### Calculated c-axis thermal expansion coefficient at 300 K and lattice thermal conductivity at 300 K of crystals of space group R-3m that contain oxygen

We calculated the c-axis thermal expansion coefficient at 300 K and lattice thermal conductivity at 300 K of 6 crystals of space group R-3m that contain oxygen. The method was PET-OMAD-S, and the program was UPET 0.3.1.

| crystal | c-axis thermal expansion coefficient at 300 K (×10⁻⁶/K) | lattice thermal conductivity at 300 K (W/(m K)) |
|---|---|---|
| LiAlO2 | 12.54 | 20 |
| NaTlO2 | 32.75 | 5 |
| MgZnO2 | 12.44 | 10 |
| LiCoO2 | 18.95 | 28 |
| CaMgO2 | 8.40 | 15 |
| GaCuO2 | 0.13 | 16 |

LiCoO2 has the highest lattice thermal conductivity at 300 K in the table, 28 W/(m K). NaTlO2 has the lowest, 5 W/(m K). In this table, the c-axis thermal expansion coefficient at 300 K and the lattice thermal conductivity at 300 K show no clear relation. Compare LiAlO2 with MgZnO2. Their c-axis thermal expansion coefficient at 300 K is close, 12.54 ×10⁻⁶/K and 12.44 ×10⁻⁶/K. But the lattice thermal conductivity at 300 K is 20 W/(m K) for LiAlO2 and 10 W/(m K) for MgZnO2.